### Calculated density, formation energy and effective electron mass of crystals of three elements

For 16 crystals of three elements, the density, formation energy and effective electron mass were calculated with r2SCAN+D3(BJ), using the unnamed plane-wave code. The results are gathered in the table below.

```
crystal,structure,density (g/cm³),formation energy (eV/atom),electron mass (mₑ)
H2Se6C7,P-1,3.6,0.4554,2.245
H6Se4C13,P-1,2.5,0.1844,4.440
CdH6C2,P2_1/c,2.6,-0.0455,0.988
H8C16O3,P2_12_12_1,1.5,-0.1059,2.303
InGeTe3,R-3,5.9,-0.2687,0.107
Bi4TeSe5,Cm,7.4,-0.3931,0.148
Al3Ga2As5,R3m,4.4,-0.5387,0.105
Al2TeSe,R3m,3.9,-0.5880,0.391
AlGa2P3,P3m1,3.6,-0.5906,0.382
GaIn5Se6,Cm,5.4,-0.6591,0.123
ZrPt3S8,P-3m1,6.5,-0.7805,0.620
Zn6Se5S,R3,5.2,-0.8536,0.142
InAuF4,Cmmm,6.4,-1.8594,0.549
LuSbO4,I4_1/a,8.3,-2.5952,0.372
ScAuF4,Cmmm,5.5,-2.8145,0.744
Lu2Si2O7,P2_1/m,6.4,-3.5003,0.447
```

The formation energy ranges from -3.5003 eV/atom for Lu2Si2O7 to 0.4554 eV/atom for H2Se6C7. There is a tendency in the table for the formation energy to be lower where the density is higher. The tendency is not without exceptions. Compare Bi4TeSe5 with Zn6Se5S: the density of Bi4TeSe5, 7.4 g/cm³, is higher than the 5.2 g/cm³ of Zn6Se5S, and yet the formation energy of Bi4TeSe5, -0.3931 eV/atom, is higher than that of Zn6Se5S, -0.8536 eV/atom.